None of the values below were measured. The minimum direct gaps of these 7 crystals that contain arsenic were calculated with r2SCAN0 in the unnamed code. The structures themselves come from an earlier relaxation with PBEsol. The column for mean atomic mass is the exception here: it is read off the formula, not computed.

| crystal | structure | minimum direct gap (eV) | mean atomic mass (u) |
|---|---|---|---|
| InAs | zinc blende | 1.263 | 95 |
| In5As4P | I-4 | 1.437 | 90 |
| Ga3In2As5 | R3m | 1.448 | 81 |
| Cu6Hg3As4S12 | R3 | 2.171 | 67 |
| GaAs | zinc blende | 2.294 | 72 |
| Al2Ga4As3P3 | Pm | 2.845 | 54 |
| AlAs | zinc blende | 3.898 | 51 |

- AlAs tops the list for minimum direct gap with 3.898 eV, while InAs comes last with 1.263 eV.
- Where the mean atomic mass is higher, the minimum direct gap is mostly smaller.
- The tendency has exceptions, among them GaAs and Cu6Hg3As4S12. Although the mean atomic mass of GaAs is higher, at 72 u against 67 u, its minimum direct gap is larger: 2.294 eV against 2.171 eV.
- Split the table in two. The 3 crystals that contain indium average 1.383 eV in minimum direct gap, the remainder 2.802 eV.
- Along AlAs 3.898 eV, GaAs 2.294 eV, InAs 1.263 eV, with a single element moving down its group, the minimum direct gap goes down without a break.